# Computed surface energy and band gap for films that contain selenium

PBE calculations performed in Quantum ESPRESSO 7.5 provide the surface energy and band gap of the 9 films that contain selenium collected here.

| crystal | crystal structure | film | surface energy (J/m²) | band gap (eV) |
|---|---|---|---|---|
| PdTeSe(001) | C2/m | 17.3 Å | 0.354 | 0.00 |
| Co2SeC(100) | Pmn2_1 | 4.2 Å | 1.132 | 0.00 |
| Cd6Te5Se(10-10) | P31m | 13.9 Å | 0.173 | 1.21 |
| HfSiSe(100) | P4/nmm | 8.9 Å | 1.722 | 0.00 |
| SnSe(001) | rock salt | 6.0 Å | 0.079 | 0.74 |
| Zn2TeSe(11-20) | P3m1 | 8.4 Å | 0.181 | 1.84 |
| CdNiSe2(11-20) | R3m | 6.1 Å | 0.274 | 0.00 |
| CdSe(110) | zinc blende | 8.8 Å | 0.261 | 1.33 |
| ZnCuSeS(11-20) | P3m1 | 3.8 Å | 0.318 | 0.00 |

The surface energy ranges from 0.079 J/m² for SnSe(001) to 1.722 J/m² for HfSiSe(100). Band gap and surface energy are negatively correlated in this set: crystals whose band gap is larger mostly have a lower surface energy. This does not apply to every pair. Zn2TeSe(11-20) has a larger band gap than SnSe(001) (1.84 eV and 0.74 eV) and nevertheless a higher surface energy (0.181 J/m² and 0.079 J/m²).